### Computed maximum zone-centre phonon frequency without LO shift, electronic permittivity and minimum optical phonon frequency for crystals that contain nitrogen

Below are 9 crystals that contain nitrogen. For each one the table gives the maximum zone-centre phonon frequency without LO shift, electronic permittivity and minimum optical phonon frequency, as calculated with PBE in VASP 6.6.1.

```
crystal       structure  max. phonon at Γ, no LO shift (cm⁻¹)  electronic relative permittivity  min. optical phonon at Γ (cm⁻¹)
BN             wurtzite                                1110.2                              4.62                              472
LiMgN      half-Heusler                                 482.8                              5.06                              431
Si3N4             Fd-3m                                 935.9                              5.29                              305
Li4HN            I4_1/a                                 891.4                              5.24                              181
ScAlB2N4             Pm                                1178.2                              6.06                               84
Sc2AlN3            Immm                                 611.0                              9.16                               42
YAl3Ga2N6          P3m1                                 803.6                              5.75                               41
LiTaN2             R-3m                                 748.7                              8.54                             -192
Y2AlInN4          I-4m2                                 578.1                              8.47                             -283
```

In most cases, the crystals with a higher electronic permittivity show a lower minimum optical phonon frequency. Exceptions exist. Take Sc2AlN3: its electronic permittivity, 9.16, is higher than that of Y2AlInN4, 8.47. Yet its minimum optical phonon frequency, 42 cm⁻¹, is higher than that of Y2AlInN4, -283 cm⁻¹. Negative values in the phonon frequency table are imaginary frequencies. Where they appear, the structure is not stable as given.